This page collects the mean nearest-neighbour distance and surface energy of 12 films with (100) faces, as calculated with SevenNet-l3i5 in SevenNet 0.13.0.

| crystal | crystal structure | film | mean nearest-neighbour distance (Å) | surface energy (J/m²) |
|---|---|---|---|---|
| InBiO3(100) | Pnma | 12.2 Å | 2.1772 | 0.642 |
| Hf4CN(100) | Cmmm | 15.2 Å | 2.2263 | 1.476 |
| NiSi(100) | Pnma | 7.6 Å | 2.2983 | 1.899 |
| Zn5TeSe4(100) | I-4m2 | 6.1 Å | 2.4549 | 0.346 |
| Ni5Pt(100) | Cmmm | 5.4 Å | 2.4756 | 2.227 |
| ZrTiSi2(100) | Pmn2_1 | 3.7 Å | 2.4968 | 1.936 |
| NaFeAs(100) | P4/nmm | 9.8 Å | 2.5164 | 0.597 |
| TiW2(100) | Fmmm | 7.9 Å | 2.6254 | 3.791 |
| TiMo(100) | Cmmm | 6.3 Å | 2.6350 | 2.090 |
| TiW(100) | Cmmm | 11.0 Å | 2.6729 | 2.746 |
| ZrAl3(100) | I4/mmm | 10.0 Å | 2.8289 | 1.475 |
| Pb5Se4S(100) | Immm | 8.7 Å | 2.8396 | 0.224 |

Knowing the mean nearest-neighbour distance of a crystal in this table tells one little about its surface energy. The mean nearest-neighbour distance of Zn5TeSe4(100) and of Ni5Pt(100) is nearly identical, at 2.4549 Å and 2.4756 Å, yet the surface energy is 0.346 J/m² for Zn5TeSe4(100) and 2.227 J/m² for Ni5Pt(100). Pb5Se4S(100) has the largest mean nearest-neighbour distance in the table, at 2.8396 Å, while InBiO3(100) has the smallest mean nearest-neighbour distance, at 2.1772 Å.